Calculated defect formation energy and gap between filled and empty levels of point defects in crystals that contain sulfur

The following values of the defect formation energy and gap between filled and empty levels refer to 9 point defects in crystals that contain sulfur and were obtained from PBEsol calculations performed with VASP 6.6.1.

| crystal | crystal structure | defect | defect formation energy (eV) | gap between filled and empty levels (eV) |
|---|---|---|---|---|
| Na2Be3S4 | P-6m2 | S vacancy (3-fold site), cell of 26 atoms | 5.2 | 1.8 |
| GaS | – | S vacancy, sheet, cell of 35 atoms | 2.9 | 1.1 |
| Cd5HgS6 | Pm | S vacancy (site 3 of 6), cell of 23 atoms | 2.0 | 1.0 |
| SnSeS | I4_1md | S vacancy, cell of 23 atoms | 1.4 | 0.1 |
| Zn3HgS4 | P-4m2 | Hg-on-Zn antisite (site 1 of 2), +1.2% biaxial strain in the (001) plane, cell of 32 atoms | 1.4 | 1.0 |
| MgZn3HgS5 | R3m | Hg-on-Zn antisite (site 1 of 3), cell of 30 atoms | 1.3 | 0.9 |
| GeS | R3m | Ge-on-S antisite, cell of 32 atoms | 1.1 | 0.0 |
| Sb4Te3S3 | P-1 | Sb vacancy (6-fold site), cell of 29 atoms | 0.9 | 0.0 |
| PtSnS4 | Imma | O interstitial, cell of 25 atoms | −1.0 | 0.6 |

In general, a higher defect formation energy goes together with a larger gap between filled and empty levels in this set, although the relation is not strict. One departure from this pattern concerns the Ge-on-S antisite in GeS and the O interstitial in PtSnS4. The defect formation energy of the Ge-on-S antisite in GeS is higher (1.1 eV against −1.0 eV), while its gap between filled and empty levels is smaller (0.0 eV against 0.6 eV). All defects considered here are neutral. Their energies are given for exchange of atoms with the pure elements.